The table lists the mean nearest-neighbour distance and band gap of 8 crystals that contain zinc, calculated with PBEsol in the unnamed code. With PBEsol, calculated band gaps generally fall below the measured values.

| crystal | mean nearest-neighbour distance (Å) | band gap (eV) |
|---|---|---|
| ZrZnN2 (P3m1) | 2.02 | 2.065 |
| Zn3HgTe4 (P-43m) | 2.66 | 0.647 |
| Zn2PbTe2Se (Cm) | 2.62 | 0.390 |
| ZnMoN2 (P6_3/mmc) | 2.12 | 0.246 |
| MgZnW2O6 (R3) | 1.99 | 0.000 |
| Zn3Pt3Ge2 (Pm) | 2.54 | 0.000 |
| SrZn2Cu3 (P6/mmm) | 2.61 | 0.000 |
| CaZn5CdNi5 (P3m1) | 2.51 | 0.000 |

No clear relation between mean nearest-neighbour distance and band gap is apparent in this table.